# Crystals that contain silicon: band gap and effective electron mass

The table lists band gap and effective electron mass for 7 crystals that contain silicon. All values were calculated with LAK in VASP. Before these calculations, the crystal structures had been relaxed with another method, r2SCAN.

```
crystal     structure  band gap (eV)  electron mass (mₑ)
Si2Ge3Sn       Pmn2_1            0.5                 0.3
HfSi3Ge2N8         Cc            3.9                 0.4
Tl6SiGeF14       Cmmm            4.0                 0.5
SiGeO4          P-6m2            4.9                 0.5
SiCO4           P-6m2            5.5                 0.7
Zr3SiO8          P2/m            3.3                 0.8
TiSi2GeO8          Pm            2.0                 1.2
```

Effective electron mass and band gap do not follow each other in any clear way in this set. TiSi2GeO8 has the largest effective electron mass in the table, at 1.2 mₑ. Si2Ge3Sn has the smallest effective electron mass, at 0.3 mₑ.